**Calculated values of surface energy, minimum direct gap and ionisation energy for films that contain tin**

The table collects the calculated surface energy, minimum direct gap and ionisation energy of 11 films that contain tin, obtained with WC as implemented in SIESTA.

\begin{tabular}{lrrrrr}
\hline
crystal & crystal structure & film & surface energy (J/m²) & minimum direct gap (eV) & ionisation energy (eV) \\
\hline
GeSnTe2(110) & P4/mmm & 12.2 Å & 0.24 & 0.511 & 4.266 \\
SnPbTeS(11-20) & R3m & 4.3 Å & 0.28 & 1.409 & 4.658 \\
CdSn2Te3(10-10) & P-3m1 & 11.6 Å & 0.46 & 0.562 & 4.643 \\
SnS(110) & Pnma & 5.6 Å & 0.55 & 1.147 & 5.033 \\
SnS2(110) & I-42d & 9.7 Å & 0.60 & 1.373 & 6.328 \\
Ba2SnO4(001) & I4/mmm & 20.2 Å & 0.63 & 2.429 & 3.453 \\
ZnSnF6(10-10) & R-3 & 7.6 Å & 0.77 & 1.731 & 7.967 \\
GeSnO4(100) & Cmmm & 6.5 Å & 1.01 & 0.839 & 8.028 \\
MgSnN2(11-20) & P-6m2 & 3.7 Å & 1.16 & 0.780 & 4.654 \\
Sr2SnO4(110) & Cmce & 5.2 Å & 1.17 & 2.166 & 4.248 \\
SnO2(001) & rutile & 6.4 Å & 1.80 & 0.560 & 6.861 \\
\hline
\end{tabular}

Values of the minimum direct gap range from 0.511 eV for GeSnTe2(110) to 2.429 eV for Ba2SnO4(001). A clear correlation between minimum direct gap and ionisation energy is not found in the present data. Nearly matching minimum direct gaps (0.562 eV and 0.560 eV) are found for CdSn2Te3(10-10) and SnO2(001), yet their ionisation energies of 4.643 eV and 6.861 eV are clearly distinct.